### Crystals that contain lead, calculated effective electron mass, band gap and effective hole mass

This table holds calculated effective electron mass, band gap and effective hole mass of 6 crystals that contain lead. Method: PBEsol, program: VASP.

| crystal | structure | electron mass (mₑ) | band gap (eV) | hole mass (mₑ) |
|---|---|---|---|---|
| CdPb3Te2Se2 | P2_1/m | 0.2 | 0.36 | 0.16 |
| LaTaPb2O6 | Fm-3m | 0.3 | 1.56 | 0.52 |
| TaInPb2O6 | I4/m | 0.3 | 2.23 | 0.94 |
| Pb5Se4S | R3m | 0.4 | 0.54 | 0.53 |
| MgPb4Te3Se2 | I-4m2 | 0.5 | 0.43 | 0.46 |
| Nb2SnPb3O9 | Cm | 1.0 | 1.16 | 1.85 |

The band gap is largest for TaInPb2O6, at 2.23 eV, and smallest for CdPb3Te2Se2, at 0.36 eV. The effective hole mass and the band gap tend to rise together: a larger effective hole mass mostly comes with a larger band gap. Compare Pb5Se4S and LaTaPb2O6: the effective hole mass is larger for Pb5Se4S (0.53 mₑ, against 0.52 mₑ), but the band gap is smaller (0.54 eV, against 1.56 eV). Mean band gap: 0.44 eV for the 3 crystals that contain selenium, 1.65 eV for the rest. With PBEsol, band gaps usually come out smaller than measured.